# Table of minimum direct gap and lattice parameter a for crystals of space group Fm-3m that contain chlorine

The table below lists the minimum direct gap and lattice parameter a of 8 crystals of space group Fm-3m that contain chlorine, as I calculated them with optB88-vdW in CP2K. The mean atomic mass is listed for reference and follows from the formula alone.

```
crystal     mean atomic mass (u)  minimum direct gap (eV)    a (Å)
Cs2NaAlCl6                 52.85                    3.953  10.2575
Na2YAuCl6                  54.46                    2.321  10.5734
Cs2NaScCl6                 54.65                    3.905  10.4570
Cs2NaYCl6                  59.04                    5.094  10.6812
Cs2NaSbCl6                 62.33                    3.180  10.7823
Cs2ScAgCl6                 63.13                    3.342  10.4638
Cs2NaLaCl6                 64.04                    5.117  10.9536
Cs2AuSbCl6                 79.72                    1.443  10.7476
```

As a rule, the mean atomic mass and the lattice parameter a rise together in this table, though not in every case. One deviation concerns Cs2ScAgCl6 and Cs2NaYCl6: with 63.13 u against 59.04 u, Cs2ScAgCl6 has the higher mean atomic mass, yet its lattice parameter a, 10.4638 Å, is smaller than the 10.6812 Å of Cs2NaYCl6. The lattice parameter a ranges from 10.2575 Å for Cs2NaAlCl6 to 10.9536 Å for Cs2NaLaCl6.

I cannot tell from these calculations whether every crystal listed here can be made. Some are known only on paper.